On the lattice parameter a and density of crystals with the zinc-blende structure

In this section we turn to 11 crystals with the zinc-blende structure, whose lattice parameter a and density were calculated with revPBE+D3(BJ) using the unnamed code and are set out in the table below. The mean atomic mass in the table is not a result of the calculations but follows directly from the chemical formula.

```
crystal	mean atomic mass (u)	a (Å)	density (g/cm³)
HgSe	139.8	6.15	8.0
HgTe	164.1	6.52	7.9
HgS	116.3	5.90	7.5
CuI	95.2	5.94	6.0
CdTe	120.0	6.49	5.8
BAs	42.9	4.74	5.3
MnS	43.5	4.89	5.0
ZnS	48.7	5.35	4.2
BN	12.4	3.60	3.5
SiC	20.0	4.33	3.3
BP	20.9	4.48	3.1
```

The densities range from 3.1 g/cm³ for BP up to 8.0 g/cm³ for HgSe. A tendency can be seen between the two properties, in that a higher mean atomic mass usually comes with a higher density. Compare ZnS and BAs. Although the mean atomic mass of ZnS is higher (48.7 u against 42.9 u), its density (4.2 g/cm³) is lower than the 5.3 g/cm³ of BAs. Although the atoms of ZnS are heavier, ZnS is the less dense of the two, because those atoms take up more room: the volume per atom is 19.1 Å³ for ZnS against 13.3 Å³ for BAs. Since density is the mean atomic mass divided by the volume per atom, this larger volume accounts for the result entirely. Averaged over the 3 crystals that contain mercury, the density comes to 7.8 g/cm³, compared with 4.5 g/cm³ for the remainder. Moving down a group of the periodic table, with all else kept the same, the density does not change in one direction: BN 3.5 g/cm³, BP 3.1 g/cm³, BAs 5.3 g/cm³.